## Volume per atom, density of states near the Fermi level, degree of spin polarisation near the Fermi level and density across crystals that contain gallium

The table below lists the volume per atom, density of states near the Fermi level, degree of spin polarisation near the Fermi level and density of 6 crystals that contain gallium, all calculated with PBE in CP2K.

```
crystal                volume per atom (Å³)  DOS within 0.2 eV of the Fermi level (states/eV per atom)  degree of spin polarisation (%)  density (g/cm³)
MnGaPt2 (Heusler)                    15.178                                                       0.51                            16.18             14.1
GaFeNiPt (F-43m)                     13.557                                                       0.90                            49.10             11.6
MnGaNiPt (F-43m)                     13.870                                                       0.63                            32.88             11.3
MnGaPt (half-Heusler)                18.130                                                       0.85                            49.41              9.8
AlGaCoPd (P4mm)                      13.344                                                       0.33                            12.67              8.2
GaFe3 (Fm-3m)                        12.234                                                       1.07                            56.57              8.1
```

As a rule of thumb for this table, a higher degree of spin polarisation near the Fermi level goes along with a higher density of states near the Fermi level, though not in every case. One exception to this is MnGaPt, which has a higher degree of spin polarisation near the Fermi level than GaFeNiPt (49.41 % against 49.10 %), yet its density of states near the Fermi level of 0.85 states/eV per atom is lower than the 0.90 states/eV per atom of GaFeNiPt. The highest degree of spin polarisation near the Fermi level in the table belongs to GaFe3 (56.57 %), and the lowest to AlGaCoPd (12.67 %).

It is worth remembering that PBE usually overestimates volumes slightly, and the densities are correspondingly slightly too low.